## Minimum direct gaps across a set of crystals that contain silicon

In SIESTA, with RPBE, the minimum direct gaps were calculated for 15 crystals that contain silicon, and the table reports the results. Structures used here come from an earlier relaxation with PBEsol. From the formula alone follows the mean atomic mass, which is therefore not a calculated quantity.

```
crystal         minimum direct gap (eV)  mean atomic mass (u)
SiO2 (Ima2)                        6.85                 20.03
SiO2 (P2_1)                        5.98                 20.03
Si3N4 (P6_3/m)                     4.46                 20.04
Si3N4 (I-43d)                      4.26                 20.04
SiC (P3m1)                         3.16                 20.05
TiSiO4 (C2)                        3.93                 23.32
TiSiC2 (P3m1)                      1.11                 24.99
Si4SnC5 (P3m1)                     2.59                 29.11
HfSi4GeN8 (Pm)                     2.97                 33.97
Si11Sn (Cm)                        0.39                 35.64
ZrSiC2 (P3m1)                      0.78                 35.83
HfCdSi2O7 (C2)                     4.10                 41.73
Si3Ge2 (C2/m)                      0.93                 45.90
HfSiC2 (P3m1)                      0.95                 57.65
SiGe9 (Imm2)                       0.45                 68.18
```

Of all entries, SiO2 (Ima2) shows the largest minimum direct gap and Si11Sn the smallest, with 6.85 eV and 0.39 eV respectively. In general, a higher mean atomic mass goes with a smaller minimum direct gap in this table. An exception is HfCdSi2O7 against TiSiC2: HfCdSi2O7 has the higher mean atomic mass of the two (41.73 u against 24.99 u), yet its minimum direct gap of 4.10 eV is larger than that of TiSiC2 (1.11 eV). Consider SiO2 (P2_1) and SiC: the mean atomic masses are nearly equal, 20.03 u and 20.05 u, but the minimum direct gaps are 5.98 eV and 3.16 eV.